For 6 crystals of space group R3m that contain sulfur, the volume per atom and phonon-limited electron mobility at 300 K listed in the table are results of calculations carried out with VASP 6.6.1 at the r2SCAN+D3(BJ) level. For the mobility, the bands were fitted to HSE06 in VASP, and the electron–phonon couplings come from a GGA in Quantum ESPRESSO.

| crystal | volume per atom (Å³) | electron mobility at 300 K (cm²/(V s)) |
|---|---|---|
| Al2SeS | 23.21 | 122 |
| Ga2SeS | 23.06 | 102 |
| WTeS | 21.38 | 328 |
| GaS | 21.42 | 92 |
| InS | 26.38 | 593 |
| In2SeS | 27.90 | 720 |

The phonon-limited electron mobility at 300 K spans the range from 92 cm²/(V s) for GaS to 720 cm²/(V s) for In2SeS. The data suggest that the volume per atom is generally larger in crystals whose phonon-limited electron mobility at 300 K is higher. A counterexample is provided by WTeS, whose phonon-limited electron mobility at 300 K is higher than that of Ga2SeS (328 cm²/(V s) against 102 cm²/(V s)) while its volume per atom is smaller (21.38 Å³ against 23.06 Å³). In the sequence Al2SeS 122 cm²/(V s), Ga2SeS 102 cm²/(V s), In2SeS 720 cm²/(V s), which differs only in one element taken from successive rows of a group, the phonon-limited electron mobility at 300 K goes up at some steps and down at others.